**Crystals of space group Pmm2, calculated density and mean nearest-neighbour distance**

This table contains 15 crystals of space group Pmm2 and their density and mean nearest-neighbour distance, each calculated with RPBE in SIESTA.

| crystal | density (g/cm³) | mean nearest-neighbour distance (Å) |
|---|---|---|
| ZrTi3Si8 | 4.2 | 2.54 |
| AlInSbP | 4.2 | 2.58 |
| Ti3NbSi8 | 4.3 | 2.53 |
| AlInSbAs | 4.6 | 2.65 |
| AlIn3As4 | 4.8 | 2.61 |
| AlInSbN | 5.2 | 2.23 |
| Mg2CdPb | 6.0 | 3.19 |
| TiVCu2 | 6.7 | 2.62 |
| Ta3SbO10 | 6.7 | 1.96 |
| TiNbCu2 | 7.2 | 2.73 |
| TaNbAsP | 9.2 | 2.58 |
| TiTaCu2 | 9.6 | 2.75 |
| Ta2Nb2TeC2S | 9.9 | 2.41 |
| AlWN2 | 10.0 | 2.14 |
| WMoN2 | 12.2 | 2.19 |

Averaged over the 4 crystals that contain indium, the density is 4.7 g/cm³, against 7.8 g/cm³ for the rest. The mean nearest-neighbour distance varies without clear dependence on the density in this table. RPBE usually gives volumes slightly larger than measured, and therefore densities slightly too low.